The table lists 9 crystals that contain silicon together with their minimum direct gap, density and mean nearest-neighbour distance. All values were calculated with LDA in Quantum ESPRESSO 7.5.

```
crystal                    minimum direct gap (eV)  density (g/cm³)  mean nearest-neighbour distance (Å)
SrGaSiH (P3m1)                                1.15              4.4                               2.0786
SiPbO3 (cubic perovskite)                     3.08              9.5                               1.9886
Si3PbC4 (P3m1)                                1.19              6.0                               1.9007
TiSi5C6 (P3m1)                                1.33              3.4                               1.8853
SiGeSn2O8 (I-4)                               1.91              6.6                               1.7735
MgSiN2 (R3m)                                  1.83              3.2                               1.7709
TiSi5N8 (I-4)                                 2.75              3.6                               1.7385
SiGeN2O (Cm)                                  3.68              3.8                               1.6997
SiO2 (Ima2)                                   5.94              1.9                               1.6040
```

The density ranges from 1.9 g/cm³ for SiO2 to 9.5 g/cm³ for SiPbO3. So SiPbO3 has the highest value, and SiO2 has the lowest. Next we compare the density with the mean nearest-neighbour distance. Crystals with a higher density mostly have a larger mean nearest-neighbour distance as well. SiGeSn2O8 and SrGaSiH run against this tendency. Although SiGeSn2O8 has the higher density (6.6 g/cm³, compared with 4.4 g/cm³ for SrGaSiH), its mean nearest-neighbour distance of 1.7735 Å is smaller than the 2.0786 Å of SrGaSiH.